# Calculated values of substitution energy and density of states near the Fermi level for a set of hafnium-doped crystals that contain titanium

We ran PBEsol calculations in GPAW for 17 hafnium-doped crystals that contain titanium, and the table shows the resulting substitution energy and density of states near the Fermi level.

| crystal | crystal structure | defect | substitution energy (eV) | DOS within 0.4 eV of the Fermi level (states/eV per atom) |
|---|---|---|---|---|
| ZrTiC2 | R-3m | Hf-doped, cell of 28 atoms | -0.18 | 0.166 |
| TiBe12 | I4/mmm | Hf-doped, cell of 52 atoms | -0.09 | 0.199 |
| TiNi3As4 | P-3m1 | Hf-doped, cell of 32 atoms | -0.01 | 0.495 |
| Ti2PbC | P6_3/mmc | Hf-doped, cell of 32 atoms | 0.05 | 0.527 |
| Ti2Cu | I4/mmm | Hf-doped, cell of 27 atoms | 0.08 | 0.759 |
| ZrTi3Si8 | Cm | Hf-doped, cell of 24 atoms | 0.12 | 0.278 |
| ZrTiSi4 | F222 | Hf-doped, cell of 36 atoms | 0.14 | 0.360 |
| Ti | fcc | Hf-doped, cell of 27 atoms | 0.20 | 1.627 |
| ZrTiH4 | C2/m | Hf-doped, cell of 24 atoms | 0.21 | 0.330 |
| ZrTiSi2Ge2 | P2 | Hf-doped, cell of 24 atoms | 0.23 | 0.347 |
| TiNbSi4 | Amm2 | Hf-doped, cell of 30 atoms | 0.25 | 0.402 |
| TiC | rock salt | Hf-doped, cell of 32 atoms | 0.28 | 0.159 |
| TiSi | Cmmm | Hf-doped, cell of 32 atoms | 0.32 | 0.593 |
| Ti3VSi8 | C222 | Hf-doped, cell of 24 atoms | 0.36 | 0.306 |
| Ti3VSi4 | Pmmm | Hf-doped, cell of 32 atoms | 0.38 | 0.641 |
| Ti2NbMoSi4 | Pmm2 | Hf-doped, cell of 32 atoms | 0.41 | 0.531 |
| TiWSi4 | F222 | Hf-doped, cell of 36 atoms | 0.51 | 0.341 |

If you compare substitution energy with density of states near the Fermi level row by row, no consistent trend shows up. Of all entries, Hf-doped ZrTiC2 has the lowest substitution energy and Hf-doped TiWSi4 the highest, at -0.18 eV and 0.51 eV respectively.